Minimum direct gap and formation energy of crystals that contain zinc

For each of 14 crystals that contain zinc the table gives minimum direct gap and formation energy from PBEsol calculations run in GPAW.

```
crystal	minimum direct gap (eV)	formation energy (eV/atom)
Zn2Cd2Te3Se (P3m1)	0.2	-0.40
Mg2Zn3HgTe6 (P3m1)	0.6	-0.48
Zn3Pb3SeS5 (P3m1)	1.2	-0.51
CdZnS2 (P-3m1)	1.1	-0.51
Zn2TeSe (P-4m2)	0.9	-0.51
MgZnSi2N4 (Pc)	4.0	-1.07
MgZnAl4S8 (F-43m)	2.4	-1.16
ZnSn2O3 (C2/m)	1.7	-1.28
CsZnCl3 (R-3m)	3.1	-1.56
HfZn2PbO6 (R3)	1.6	-1.87
Zn2SiO4 (Pbam)	2.3	-1.93
Mg4ZnCdO6 (P-3m1)	2.2	-2.22
MgZnW2O8 (P2)	3.1	-2.24
Mg5ZnO6 (P-6m2)	2.8	-2.49
```

No crystal in the table exceeds Zn2Cd2Te3Se in formation energy (-0.40 eV/atom), and none falls below Mg5ZnO6 (-2.49 eV/atom). On the whole, the formation energy is lower for crystals whose minimum direct gap is larger. An exception: MgZnSi2N4 has a larger minimum direct gap than Mg4ZnCdO6 (4.0 eV against 2.2 eV), yet its formation energy is higher (-1.07 eV/atom against -2.22 eV/atom). Averaged over the 6 crystals that contain oxygen, the formation energy is -2.00 eV/atom, against -0.78 eV/atom for the rest. Some of these crystals exist only on paper, and calculations of this kind do not show which of them can be made.